**The phonon-limited resistivity at 300 K, Drude plasma energy, Debye temperature and basal-plane product of resistivity and mean free path of crystals of space group I4/mmm that contain ruthenium as calculated**

Listed here are the phonon-limited resistivity at 300 K, Drude plasma energy, Debye temperature and basal-plane product of resistivity and mean free path of 6 crystals of space group I4/mmm that contain ruthenium, each value calculated with PBEsol in the unnamed plane-wave code.

```
crystal   resistivity from phonons at 300 K (μΩ cm)  Drude plasma energy (eV)  elastic Debye temperature (K)  basal-plane product of resistivity and mean free path (×10⁻¹⁶ Ω m²)
PtRhRu2                                           8                     8.889                          493.5                                                                  3.9
AgRu3                                            25                     6.220                          453.5                                                                  4.6
Nb2Ru                                            36                     5.807                          329.9                                                                  7.7
Ti3Ru2                                           11                     3.954                          491.2                                                                 10.2
ZrRu2Si2                                         23                     4.963                          447.2                                                                 15.5
HfRu2Si2                                         21                     5.094                          398.2                                                                 15.7
```

I find that a higher phonon-limited resistivity at 300 K usually goes with a lower Debye temperature here. One deviation concerns AgRu3 and HfRu2Si2: with 25 μΩ cm against 21 μΩ cm, AgRu3 has the higher phonon-limited resistivity at 300 K, yet its Debye temperature, 453.5 K, is higher than the 398.2 K of HfRu2Si2. No crystal here has a Debye temperature above that of PtRhRu2 (493.5 K) or below that of Nb2Ru (329.9 K).